Crystals that contain indium: calculated effective electron mass and band gap

This table holds calculated values, not measured ones: the effective electron mass and band gap of 10 crystals that contain indium, obtained with SCAN in VASP. For the structures themselves I relied on a prior relaxation with PBE. The mean atomic mass is given by the formula and does not depend on the calculations.

| crystal | electron mass (mₑ) | mean atomic mass (u) | band gap (eV) |
|---|---|---|---|
| Al3Ga2InN6 (Cm) | 0.22 | 35 | 2.1 |
| AlInS3 (R3c) | 0.16 | 48 | 2.0 |
| InP (zinc blende) | 0.06 | 73 | 0.8 |
| ScInN2 (P4/mmm) | 0.11 | 47 | 0.7 |
| ScAlGa2In2N6 (Cm) | 0.18 | 44 | 1.5 |
| Sc2GaInO6 (Cm) | 0.40 | 37 | 3.3 |
| AlGaIn2O6 (P-6m2) | 0.24 | 42 | 2.1 |
| ScInO3 (R32) | 0.36 | 42 | 3.2 |
| Lu2InN3 (Immm) | 0.39 | 84 | 1.8 |
| InAlN2 (P4/mmm) | 0.18 | 42 | 1.5 |

Crystals with a larger effective electron mass mostly have a larger band gap as well. Lu2InN3 and Al3Ga2InN6 go against this: with 0.39 mₑ against 0.22 mₑ, Lu2InN3 has the larger effective electron mass, while its band gap (1.8 eV) is smaller than that of Al3Ga2InN6 (2.1 eV). I find the largest effective electron mass for Sc2GaInO6, 0.40 mₑ, and the smallest for InP, 0.06 mₑ. The 3 crystals that contain oxygen have a mean effective electron mass of 0.33 mₑ, the others one of 0.19 mₑ.